# A comparison of mean nearest-neighbour distance and effective electron mass across crystals of space group C2/m

The table below lists the mean nearest-neighbour distance and effective electron mass of 10 crystals of space group C2/m, all calculated with PBEsol in VASP.

```
crystal    mean nearest-neighbour distance (Å)  electron mass (mₑ)
BiS2                                     2.454                0.35
ScAlO3                                   1.829                1.31
TiMoN2O2                                 1.846                0.88
Ag5BrCl4                                 2.699                0.24
Bi4NClO4                                 2.297                0.30
Ba2LaNbO6                                2.168                0.79
Hf2Ge3O10                                1.918                0.35
YSc6InN8                                 2.231                0.25
AlGaS3                                   2.284                0.60
ZrO2                                     2.003                2.29
```

The mean nearest-neighbour distance and the effective electron mass broadly move in opposite directions: where the mean nearest-neighbour distance is larger, the effective electron mass is usually smaller. Not every pair follows this pattern. Although BiS2 has a larger mean nearest-neighbour distance than YSc6InN8, 2.454 Å versus 2.231 Å, its effective electron mass of 0.35 mₑ is larger than that of YSc6InN8, which is 0.25 mₑ. Of all entries, Ag5BrCl4 shows the largest mean nearest-neighbour distance and ScAlO3 the smallest.